Calculations with rev-vdW-DF2 in VASP provide the density, volume per atom, formation energy and net spin moment per atom of the 20 crystals of three elements compiled below.

\begin{tabular}{lrrrrr}
\hline
crystal & structure & density (g/cm³) & volume per atom (Å³) & formation energy (eV/atom) & net moment per atom (μB) \\
\hline
PtReSe4 & P3m1 & 8.939 & 21.59 & -0.1282 & 0.15 \\
MnPtGe & P4\_2/mmc & 10.162 & 17.57 & -0.1372 & 1.34 \\
VCoTe4 & P-6m2 & 7.103 & 24.17 & -0.1875 & 0.12 \\
Mn2PCl & P4mm & 3.829 & 19.11 & -0.2162 & 0.00 \\
CrPCl & P3m1 & 3.464 & 18.92 & -0.3950 & 0.67 \\
VPt2Se6 & P-3m1 & 8.108 & 20.82 & -0.4506 & 0.14 \\
NbFeSe4 & P2/m & 6.330 & 20.32 & -0.5305 & 0.13 \\
TaCrSe4 & Pmn2\_1 & 6.983 & 21.75 & -0.6325 & 0.45 \\
Ni3BrCl5 & Cm & 3.970 & 20.14 & -0.7301 & 0.67 \\
TiMnI6 & R3 & 5.159 & 34.77 & -0.9339 & 0.62 \\
Cr2I3Cl3 & Amm2 & 4.125 & 29.74 & -0.9377 & 0.75 \\
MnFeCl4 & C2/m & 3.244 & 21.55 & -0.9845 & 1.50 \\
MnSeO4 & Pnma & 4.087 & 13.40 & -1.0058 & 0.83 \\
MnPO3 & P4mm & 3.829 & 11.61 & -1.0092 & 0.00 \\
MnGeO2 & C2/m & 5.428 & 12.20 & -1.1821 & 1.16 \\
MnCdCl4 & C2/m & 3.608 & 23.72 & -1.1908 & 0.83 \\
HfVS4 & P-3m1 & 5.062 & 19.55 & -1.3055 & 0.17 \\
CrAlCl6 & R3 & 2.757 & 21.96 & -1.4983 & 0.38 \\
TiBiO3 & P4mm & 7.834 & 12.92 & -2.2179 & 0.11 \\
Li2Mn3F8 & R-3m & 3.200 & 13.20 & -2.5018 & 1.15 \\
\hline
\end{tabular}

In this set, density and net spin moment per atom do not appear to be related in any clear way. The 3 crystals that contain vanadium have a mean net spin moment per atom of 0.14 μB, the others one of 0.63 μB.